## Computed values for crystals of space group Fm-3m that contain oxygen: band gap and lattice parameter a

For each of 11 crystals of space group Fm-3m that contain oxygen, the table gives the band gap and lattice parameter a as calculated with PBEsol in VASP 6.6.1.

\begin{tabular}{lrr}
\hline
crystal & band gap (eV) & a (Å) \\
\hline
TiAlBi2O6 & 0.00 & 7.69 \\
Sr2MnWO6 & 0.00 & 7.86 \\
HfRuSn2O6 & 0.00 & 7.99 \\
NaScTa2O6 & 0.00 & 7.91 \\
Sr2TiNbO6 & 0.00 & 7.92 \\
Pr2TiNiO6 & 0.00 & 7.67 \\
Sr2AlBiO6 & 0.25 & 7.95 \\
Sr2CdWO6 & 2.93 & 8.22 \\
SrCaZr2O6 & 3.28 & 8.24 \\
Ba2TaGaO6 & 3.94 & 8.03 \\
Ba2LaSbO6 & 4.14 & 8.63 \\
\hline
\end{tabular}

Where the band gap is larger, the lattice parameter a is generally larger too. Compare Sr2AlBiO6 with HfRuSn2O6: the band gap is 0.25 eV for Sr2AlBiO6 and 0.00 eV for HfRuSn2O6, so larger for Sr2AlBiO6, whereas the lattice parameter a of Sr2AlBiO6, 7.95 Å, is smaller than that of HfRuSn2O6, 7.99 Å.